The table below lists the maximum zone-centre phonon frequency without LO shift, mean nearest-neighbour distance and density of 10 crystals that contain calcium, as calculated with PET-OMat-S in UPET.

\begin{tabular}{lrrrr}
\hline
crystal & structure & max. phonon at Γ, no LO shift (cm⁻¹) & mean nearest-neighbour distance (Å) & density (g/cm³) \\
\hline
CaLiTiH6 & F-43m & 1615.7 & 1.941 & 1.6 \\
Ca3GeAs & Pm-3m & 301.9 & 2.982 & 2.7 \\
CaClF & P4/nmm & 327.7 & 2.579 & 3.0 \\
Ca2Ti2MnO8 & C2/m & 658.6 & 1.986 & 3.7 \\
Ca2SiO4 & I4/mmm & 701.0 & 1.959 & 3.7 \\
CaSnN2 & R-3m & 768.2 & 2.055 & 3.9 \\
CaMnO3 & R-3 & 630.0 & 2.011 & 4.0 \\
CaLa4CdSe8 & I-4 & 183.4 & 2.950 & 6.0 \\
CaHfAg2Sn4 & P4/mmm & 193.3 & 3.132 & 8.1 \\
CaHfAu10 & P6/mmm & 220.4 & 2.838 & 14.8 \\
\hline
\end{tabular}

On the whole, a larger mean nearest-neighbour distance is accompanied by a lower maximum zone-centre phonon frequency without LO shift, though some exceptions occur. If CaSnN2 is compared with Ca2Ti2MnO8, the tendency is seen to be reversed. The mean nearest-neighbour distance of CaSnN2 (2.055 Å) is larger than that of Ca2Ti2MnO8 (1.986 Å), whereas its maximum zone-centre phonon frequency without LO shift (768.2 cm⁻¹) is higher than that of Ca2Ti2MnO8 (658.6 cm⁻¹). With mean nearest-neighbour distance values of 1.941 Å and 1.959 Å, CaLiTiH6 and Ca2SiO4 are nearly matched, but the maximum zone-centre phonon frequency without LO shift of CaLiTiH6 (1615.7 cm⁻¹) differs clearly from that of Ca2SiO4 (701.0 cm⁻¹).